### Crystals that contain titanium: mean nearest-neighbour distance, formation energy and density of states near the Fermi level

Below are mean nearest-neighbour distance, formation energy and density of states near the Fermi level of 15 crystals that contain titanium. All values were calculated with PBEsol in VASP.

```
crystal             mean nearest-neighbour distance (Å)  formation energy (eV/atom)  DOS within 0.2 eV of the Fermi level (states/eV per atom)
Ti2SiO (Cmmm)                                     2.138                     -1.3213                                                      0.345
TiNb4N5 (Immm)                                    2.145                     -1.3817                                                      0.363
HfTiN2 (R-3m)                                     2.169                     -1.9450                                                      0.386
TiPdSi2 (Pmc2_1)                                  2.440                     -0.5591                                                      0.432
Ti3CoS6 (R-3)                                     2.315                     -1.3144                                                      0.477
TiNbAl2Rh4 (Pmm2)                                 2.582                     -0.6263                                                      0.717
TiAl2Co2 (I4mm)                                   2.464                     -0.5195                                                      0.723
Ti3Co4Pt (R-3m)                                   2.397                     -0.4898                                                      0.724
TiNbC (R3m)                                       2.120                     -0.6054                                                      0.731
TiZn3 (Cu3Au type)                                2.727                     -0.2072                                                      0.776
TiAlCoNi (Pmmm)                                   2.481                     -0.5400                                                      0.781
TiAl2Co (P4/mmm)                                  2.666                     -0.3990                                                      0.881
TiTaCu2Ag (I4mm)                                  2.677                      0.0847                                                      0.963
TiTaMo2 (P4/mmm)                                  2.737                     -0.1106                                                      1.208
TiNb (Pmm2)                                       2.694                      0.1226                                                      1.372
```

Density of states near the Fermi level tends to be higher where formation energy is higher. One exception: the formation energy of Ti2SiO is higher than that of HfTiN2, -1.3213 eV/atom against -1.9450 eV/atom, yet its density of states near the Fermi level, 0.345 states/eV per atom, is lower than 0.386 states/eV per atom. The density of states near the Fermi level of TiNb, 1.372 states/eV per atom, is the highest in the table. That of Ti2SiO, 0.345 states/eV per atom, is the lowest.